## Crystals that contain gallium: calculated band gaps

For this part of the work we calculated the band gaps of 14 crystals that contain gallium, using BLYP as implemented in SIESTA 5.4.2, and the results are collected in the table below. The geometries entering these calculations come from an earlier relaxation with PBE. The mean atomic mass depends only on the formula, so it is not an outcome of the calculations.

<table>
<tr><th>crystal</th><th>structure</th><th>band gap (eV)</th><th>mean atomic mass (u)</th></tr>
<tr><td>ScGa2BN4</td><td>Pm</td><td>2.34</td><td>31.41</td></tr>
<tr><td>Ga5InAsP5</td><td>P3m1</td><td>0.74</td><td>57.77</td></tr>
<tr><td>Nb3Ga</td><td>Pm-3n</td><td>0.00</td><td>87.11</td></tr>
<tr><td>AlGaIn2N4</td><td>Cm</td><td>0.91</td><td>47.80</td></tr>
<tr><td>AlGaO3</td><td>C2/m</td><td>3.04</td><td>28.94</td></tr>
<tr><td>ScAl2GaO6</td><td>Cm</td><td>3.47</td><td>26.46</td></tr>
<tr><td>Al4Ga3InN8</td><td>P1</td><td>2.46</td><td>34.00</td></tr>
<tr><td>Ga5Sb2As2P</td><td>Imm2</td><td>0.00</td><td>77.30</td></tr>
<tr><td>GaAlN2</td><td>Cm</td><td>2.98</td><td>31.18</td></tr>
<tr><td>Al2Ga3AsP4</td><td>R3m</td><td>1.39</td><td>46.20</td></tr>
<tr><td>Y2AlGaO6</td><td>R3</td><td>3.45</td><td>37.05</td></tr>
<tr><td>Ga2InAsP2</td><td>Imm2</td><td>0.47</td><td>65.19</td></tr>
<tr><td>AlGaIn2O6</td><td>R3</td><td>1.86</td><td>42.23</td></tr>
<tr><td>Al4GaAs4P</td><td>R3m</td><td>1.34</td><td>50.83</td></tr>
</table>

In most cases, the crystals whose mean atomic mass is higher are those whose band gap is smaller. The comparison between Y2AlGaO6 and ScGa2BN4 runs the other way. Although the mean atomic mass of Y2AlGaO6 is higher, at 37.05 u against 31.41 u, its band gap is larger, at 3.45 eV against 2.34 eV. The 4 crystals that contain oxygen have a mean band gap of 2.96 eV, against 1.26 eV for the remaining ones.